Crystals of space group P-43m that contain arsenic: calculated lattice parameter a and band gap

This memo covers 7 crystals of space group P-43m that contain arsenic. Their lattice parameter a and band gap come from WC calculations run in GPAW 26.7.0 and are given in the table that follows. Do not count the mean atomic mass among the computed results. It is fixed by the formula.

| crystal | a (Å) | band gap (eV) | mean atomic mass (u) |
|---|---|---|---|
| Ga4AsP3 | 5.53 | 1.185 | 55.8 |
| Ga3AlAs4 | 5.69 | 0.682 | 67.0 |
| Ga4As3P | 5.64 | 0.631 | 66.8 |
| Si3As4 | 5.30 | 0.244 | 54.8 |
| AlIn3As4 | 5.97 | 0.184 | 83.9 |
| Ga4Sb3As | 6.01 | 0.000 | 89.9 |
| Ga4SbAs3 | 5.80 | 0.000 | 78.2 |

The ranking by lattice parameter a and the ranking by mean atomic mass are identical for every crystal in the table. Of the crystals listed, Ga4Sb3As has the largest lattice parameter a (6.01 Å) and Si3As4 has the smallest lattice parameter a (5.30 Å).